This table covers density and minimum direct gap for 13 crystals of space group P4/mmm. The numbers come from calculations. They were run in the unnamed code with r2SCAN. The mean atomic mass is not a calculated result. It follows from the formula.

\begin{tabular}{lrrr}
\hline
crystal & density (g/cm³) & mean atomic mass (u) & minimum direct gap (eV) \\
\hline
Ti2SnPbO6 & 7.106 & 51.8 & 1.51 \\
ScNbSn2O6 & 5.897 & 47.1 & 1.44 \\
Na2TaNbO6 & 5.618 & 41.6 & 2.50 \\
Ca2TiSnO6 & 4.658 & 34.3 & 2.92 \\
La2ScAlO6 & 6.127 & 44.6 & 3.43 \\
KScHf2O6 & 6.735 & 53.7 & 2.41 \\
Sr3HfTi2O9 & 5.959 & 45.4 & 2.47 \\
Li2TaNbO6 & 5.243 & 38.4 & 2.54 \\
SrZrAl2O6 & 5.456 & 32.9 & 2.74 \\
SrZr2PbO6 & 6.645 & 57.3 & 3.60 \\
LaBi2ClO4 & 7.616 & 82.0 & 2.09 \\
YCd4AsO4 & 6.680 & 67.7 & 0.31 \\
Mg2ZnCdO4 & 5.673 & 36.3 & 3.03 \\
\hline
\end{tabular}

LaBi2ClO4 has the highest density in the table, at 7.616 g/cm³. Ca2TiSnO6 has the lowest, at 4.658 g/cm³. The mean atomic mass tends to follow the density. Crystals whose density is higher mostly have a mean atomic mass that is higher. Not every pair fits. Ti2SnPbO6 has the higher density, 7.106 g/cm³ compared with 6.645 g/cm³ for SrZr2PbO6. Its mean atomic mass, 51.8 u, is lower than the 57.3 u of SrZr2PbO6. Density depends on two things: mean atomic mass and volume per atom. SrZr2PbO6 wins on mass, since its atoms are heavier. It loses on volume, at 14.3 Å³ against 12.1 Å³ for Ti2SnPbO6. The volume wins, so SrZr2PbO6 is less dense. These calculations do not show whether every crystal here can be made. Some exist only on paper.